# Crystals that contain arsenic: extinction coefficient at 589 nm, refractive index at 193 nm and extinction coefficient at 193 nm

For 13 crystals that contain arsenic, extinction coefficient at 589 nm, refractive index at 193 nm and extinction coefficient at 193 nm were calculated with r2SCAN (shifted to the HSE06 gap) using VASP and are tabulated below.

| crystal | extinction coefficient at 589 nm | refractive index at 193 nm | extinction coefficient at 193 nm |
|---|---|---|---|
| Sc2In2As3F3 (C2) | 0.85 | 1.3 | 1.5 |
| ZnBeSn2As4 (I-42m) | 0.48 | 1.5 | 2.7 |
| AlGa4In3As8 (Pm) | 0.26 | 1.6 | 2.9 |
| ZnBeSi2As4 (I-42m) | 0.20 | 1.9 | 2.9 |
| CsMg4AsN2 (P4/mmm) | 0.16 | 1.8 | 1.7 |
| Al6As5N (P31m) | 0.03 | 1.9 | 2.7 |
| AlAs (wurtzite) | 0.00 | 1.7 | 3.0 |
| BaSrAs2O6 (Cm) | 0.00 | 2.1 | 0.5 |
| Ba3AsPS8 (P3m1) | 0.00 | 2.9 | 1.2 |
| Ba3As2S8 (P-3m1) | 0.00 | 2.9 | 1.3 |
| Al6AsN5 (P31m) | 0.00 | 2.5 | 1.3 |
| Ba2TaAsO6 (Fm-3m) | 0.00 | 2.8 | 1.6 |
| BaHfAs2O8 (P-3m1) | 0.00 | 2.1 | 0.0 |

- Averaged over the 5 crystals that contain barium, the refractive index at 193 nm is 2.6. Over the others it is 1.8.
- Crystals with a higher refractive index at 193 nm mostly have a lower extinction coefficient at 589 nm.
- Compared with AlAs, ZnBeSi2As4 has the higher refractive index at 193 nm (1.9 against 1.7), yet its extinction coefficient at 589 nm of 0.20 is higher than the 0.00 of AlAs.

Some of these crystals exist only on paper, and calculations of this kind do not show which can be made.